# How point defects in crystals that contain zinc compare in change in volume per atom, distance to the site's neighbours and maximum gap near the Fermi level

The table below lists the change in volume per atom, distance to the site's neighbours and maximum gap near the Fermi level of 18 point defects in crystals that contain zinc, all calculated with PBE in the unnamed plane-wave code.

```
crystal       crystal structure                                                               defect  change in volume (%)  mean distance to neighbours (Å)  max. gap near the Fermi level (eV)
Zn4Cd2Te3S3                  Cm                                            P-doped, cell of 36 atoms                −2.255                           2.3606                               0.515
MnZnS2                       Cm                                           Al-doped, cell of 32 atoms                −0.616                           2.2965                               1.118
HfZnFe2O6                    R3                                            N-doped, cell of 40 atoms                −0.241                           2.0338                               0.432
ZnAlInSe4                   I-4                                           As-doped, cell of 35 atoms                −0.204                           2.5201                               1.045
Zn3Hg2PbSe6                  Cm                                                             5.56% As                −0.040                           2.4676                               0.967
Zn3Cd3Se2S4                P3m1                                            P-doped, cell of 36 atoms                 0.033                           2.4552                               0.898
MgZnSe2                    P3m1                                                             5.56% Ga                 0.279                           2.5223                               1.471
MgZn2Cd2S5                  R3m                                           Se-doped, cell of 40 atoms                 0.764                           2.5183                               1.503
MgZn7O8                      Pm                                            H-doped, cell of 32 atoms                 0.918                           2.0933                               1.496
HfZn2SnO6                    R3                                           Cd-doped, cell of 40 atoms                 1.120                           2.1840                               2.404
ZnTe                zinc blende                                                             6.25% Al                 1.419                           2.7046                               1.012
Mg2ZnCdO4                  Amm2                                           Bi-doped, cell of 32 atoms                 1.648                           2.2481                               1.724
Mg2Zn5O7                    R3m                                            Y-doped, cell of 42 atoms                 2.837                           2.1453                               0.622
V2ZnO6                       C2                                           Hf-doped, cell of 36 atoms                 2.879                           1.9427                               2.398
MgZn3O4                    I222  Cl-doped, −1.5% biaxial strain in the (100) plane, cell of 32 atoms                 3.529                           2.3967                               1.202
Zn2SeS                    P-4m2                                           Br-doped, cell of 32 atoms                 3.574                           2.7276                               1.381
Mg4ZnHgSe2S4                 Cm                                           Bi-doped, cell of 24 atoms                 4.248                           2.7776                               0.393
Mg2ZnO3                    Immm                                                             6.67% As                 8.269                           2.4073                               0.965
```

Set against each other, the distances to the site's neighbours and changes in volume per atom of these crystals scatter without a clear pattern. Compare Cl-doped MgZn3O4 and Mg2ZnO3 with 6.67% As: nearly equal in distance to the site's neighbours (2.3967 Å and 2.4073 Å), they differ clearly in change in volume per atom (3.529 % and 8.269 %). Averaged over the 8 crystals that contain magnesium, the change in volume per atom comes to 2.812 %. For the others it is 0.567 %.